# Minimum optical phonon frequency and mean nearest-neighbour distance of crystals of space group P-6m2 that contain selenium

The table lists the minimum optical phonon frequency and mean nearest-neighbour distance of 9 crystals of space group P-6m2 that contain selenium, calculated with PET-OMat-S in UPET 0.3.1.

```
crystal,min. optical phonon at Γ (cm⁻¹),mean nearest-neighbour distance (Å)
Li6SeC,106,2.1845
Nb4Se3S,93,2.5758
Rb2HfCdSe4,22,2.7803
Y2MgSe4,30,2.6587
V2PSe,212,2.4313
Sc2BeP2Se,58,2.3366
Cu4Te3Se,21,2.6830
BaSrZr2Se6,-83,2.8761
Sc2Te2Se,52,2.8049
```

Crystals with a higher minimum optical phonon frequency mostly have a smaller mean nearest-neighbour distance. Compare Sc2Te2Se with Cu4Te3Se: Sc2Te2Se has the higher minimum optical phonon frequency (52 cm⁻¹ versus 21 cm⁻¹) but the larger mean nearest-neighbour distance (2.8049 Å versus 2.6830 Å).

A negative entry in the phonon table marks an imaginary frequency. Such a mode shows that the structure is not stable in this form.